I calculated the minimum direct gaps of 6 crystals of space group R3c with PBE+U, running VASP, and set out the values in the table below. The atomic positions and cell shapes are those obtained by an earlier relaxation with r2SCAN. Unlike the other columns, the mean atomic mass requires no calculation of the kind described here, since it is fixed by the formula.

```
crystal	minimum direct gap (eV)	mean atomic mass (u)
MgSiO3	5.6	20.08
MgTiO3	4.1	24.03
MgZrO3	4.8	32.71
Na3AsSe3	1.9	54.40
Cu3AsSe3	1.1	71.78
Au3AsSe3	1.3	128.96
```

The largest minimum direct gap in the table belongs to MgSiO3 and the smallest to Cu3AsSe3. There is a tendency, though not a strict one, for the mean atomic mass to decrease as the minimum direct gap increases.

I note an exception in MgZrO3 and MgTiO3. Although MgZrO3 has a larger minimum direct gap (4.8 eV) than MgTiO3 (4.1 eV), its mean atomic mass of 32.71 u is higher than the 24.03 u found for MgTiO3. Among the crystals that contain selenium, of which there are 3, the minimum direct gap averages 1.4 eV, while among the rest it averages 4.8 eV.